Calculated volume per atom and formation energy for crystals that contain tungsten

Here are 13 crystals that contain tungsten with their volume per atom and formation energy. The values were calculated with PBEsol, using VASP. The mean atomic mass column did not need any calculation, since it comes straight from the chemical formula.

```
crystal      structure  volume per atom (Å³)  mean atomic mass (u)  formation energy (eV/atom)
WSiSe5            I4mm                41.380                    87                       0.341
AgIrWMo           Pmm2                15.093                   145                       0.163
Ga12W             Im-3                16.532                    79                      −0.026
TiW6              C2/m                15.643                   164                      −0.068
NbCo4W           F-43m                11.900                    85                      −0.101
ZrTaAl12WMo       Pmm2                15.551                    55                      −0.307
ReWMo2As4P4         P1                15.527                    82                      −0.320
Ta3W2C5           Immm                10.675                    97                      −0.323
Nb2V2WC5          R-3m                 9.974                    53                      −0.401
WN              P6_3mc                10.004                    99                      −0.406
WMoSi3Ge          Amm2                13.714                    73                      −0.411
AlW2N3            Immm                 9.427                    73                      −0.601
NaW2O6           Fm-3m                12.608                    54                      −2.251
```

There is a tendency for a larger volume per atom to go with a higher formation energy. It is a tendency, not a strict rule. The tendency does not hold for NaW2O6 and Nb2V2WC5. Although NaW2O6 has a larger volume per atom (12.608 Å³ against 9.974 Å³), its formation energy (−2.251 eV/atom) is lower than that of Nb2V2WC5 (−0.401 eV/atom).